### Calculated distance to the site's neighbours and gap between filled and empty levels of point defects in crystals that contain barium

We report here the distance to the site's neighbours and gap between filled and empty levels of 7 point defects in crystals that contain barium, each calculated with PBEsol in the unnamed plane-wave code.

| crystal | crystal structure | defect | mean distance to neighbours (Å) | gap between filled and empty levels (eV) |
|---|---|---|---|---|
| BaCuN | C2/c | P-doped, cell of 36 atoms | 2.1189 | 0.000 |
| BaMg2P2O8 | R-3 | 25% As | 1.6992 | 4.511 |
| Ba3SiO5 | I4/mcm | Ge-doped, cell of 72 atoms | 1.7633 | 3.435 |
| Ba3SnO | Pm-3m | S-doped, cell of 40 atoms | 2.9177 | 0.000 |
| Ba3MoO6 | C2/m | Pb-doped, cell of 40 atoms | 2.4975 | 1.413 |
| BaTiO3 | Amm2 | 8.33% Zr | 2.0827 | 2.190 |
| Ba2In2O5 | Ima2 | S-doped, cell of 36 atoms | 2.4224 | 0.902 |

- Among the crystals listed, the largest distance to the site's neighbours is found for S-doped Ba3SnO, at 2.9177 Å, while BaMg2P2O8 with 25% As has the smallest, at 1.6992 Å.
- With few exceptions, the distance to the site's neighbours is smaller where the gap between filled and empty levels is larger.
- One departure from this trend involves Pb-doped Ba3MoO6 and P-doped BaCuN: although the gap between filled and empty levels of Pb-doped Ba3MoO6 is larger (1.413 eV versus 0.000 eV), its distance to the site's neighbours, 2.4975 Å, is larger than that of P-doped BaCuN, 2.1189 Å.